## Lead-doped crystals: change in volume per atom and distance to the site's neighbours

With VASP 6.6.1, the change in volume per atom and distance to the site's neighbours were computed at the PBEsol level for 12 lead-doped crystals, which are collected in the following table.

```
crystal      crystal structure                      defect  change in volume (%)  mean distance to neighbours (Å)
TiInF4                   P-43m  Pb-doped, cell of 24 atoms                 13.97                           3.4531
MgZnAl4O8                F-43m  Pb-doped, cell of 28 atoms                  6.59                           2.2545
CaCuP                 P6_3/mmc  Pb-doped, cell of 24 atoms                  5.68                           2.6303
AlGaInN3                  P3m1  Pb-doped, cell of 24 atoms                  4.71                           2.2252
AlGaO3                     R-3  Pb-doped, cell of 40 atoms                  3.57                           2.2682
Al2Ga3SbAs4                R3m  Pb-doped, cell of 30 atoms                  2.73                           2.7428
ZrO2                  P4_2/nmc  Pb-doped, cell of 24 atoms                  2.14                           2.1052
In5As2P3                  Imm2  Pb-doped, cell of 30 atoms                  1.66                           2.7283
In5BiSb4                   R3m  Pb-doped, cell of 30 atoms                  1.15                           2.9551
AlGaIn2N4                 P3m1  Pb-doped, cell of 48 atoms                  0.95                           2.2146
Sr2SnS4                   Ama2  Pb-doped, cell of 28 atoms                  0.46                           2.5061
Ni2BiAs                  P-6m2  Pb-doped, cell of 32 atoms                 -0.29                           2.6232
```

Of all entries, Pb-doped TiInF4 has the largest distance to the site's neighbours, at 3.4531 Å, and Pb-doped ZrO2 the smallest, at 2.1052 Å. In this table, the distance to the site's neighbours does not follow the change in volume per atom in any clear way. The 3 crystals that contain oxygen have a mean distance to the site's neighbours of 2.2093 Å, the remaining ones a mean of 2.6754 Å.